Using UPET with PET-OMAD-S, the density and mean nearest-neighbour distance were calculated for 16 crystals of space group I-4m2 that contain sulfur, and the results are gathered in the table. The mean atomic mass is included for reference. It follows from the formula and is not an outcome of the calculations.

```
crystal     mean atomic mass (u)  density (g/cm³)  mean nearest-neighbour distance (Å)
TiSnS4                      49.1              3.4                               2.4234
MgZn2S3                     41.9              3.4                               2.3466
YGeSbS4                     58.8              4.3                               2.7017
Ga2CuPS2                    49.7              4.4                               2.2964
Ga2GeS4                     48.6              4.4                               2.3601
HfSnS4                      70.9              4.6                               2.5179
ZnCd2S3                     64.4              4.7                               2.4294
Sc2GeTe2S2                  68.8              4.7                               2.6926
Cd4SnSeS4                   77.6              4.8                               2.5672
Zn5Se3S2                    62.8              5.0                               2.3747
In2CuAsS2                   72.0              5.2                               2.4275
Cd5Se2S3                    81.6              5.2                               2.5586
Cd3Se2S                     87.9              5.4                               2.5829
GeBi2S4                     88.4              6.2                               2.7091
BeHg2SeS2                   92.2              7.0                               2.3715
Hg5SeS4                    121.0              7.7                               2.5563
```

The 6 crystals that contain selenium have a mean density of 5.8 g/cm³, compared with 4.5 g/cm³ for the rest. Looking down the table, the crystals with a higher mean atomic mass mostly show a higher density as well. Still, there are departures from the trend, such as HfSnS4 and Zn5Se3S2. Here HfSnS4 has the higher mean atomic mass, at 70.9 u against 62.8 u, while its density is lower, at 4.6 g/cm³ against 5.0 g/cm³. Comparing HfSnS4 with Zn5Se3S2, the first has the heavier atoms and yet the lower density. This is entirely down to the larger volume per atom, 25.33 Å³ against 21.06 Å³, since density is mean atomic mass over volume per atom.